Here are the band gap, Poisson's ratio and transverse speed of sound I got for 7 crystals of space group Pbcn. All values were calculated in VASP 6.6.1 with PBEsol.

```
crystal	band gap (eV)	Poisson's ratio	transverse speed of sound (km/s)
PbO2	0.0	0.3329	2.1
TiO2	2.6	0.3249	4.5
NbAlO4	2.7	0.2913	4.8
ZnF2	3.5	0.3614	2.5
CaCl2	5.5	0.3457	2.1
SiO2	5.6	0.2113	7.2
MgF2	7.1	0.2799	3.9
```

The Poisson's ratio and the transverse speed of sound tended to move in opposite directions: where the Poisson's ratio was higher, the transverse speed of sound was mostly lower. This did not hold for ZnF2 compared with PbO2. With a higher Poisson's ratio of 0.3614 against 0.3329, ZnF2 still had a higher transverse speed of sound, 2.5 km/s against 2.1 km/s. In terms of Poisson's ratio, ZnF2 was at the top with 0.3614 and SiO2 at the bottom with 0.2113. PBEsol usually gives band gaps below those found in measurements.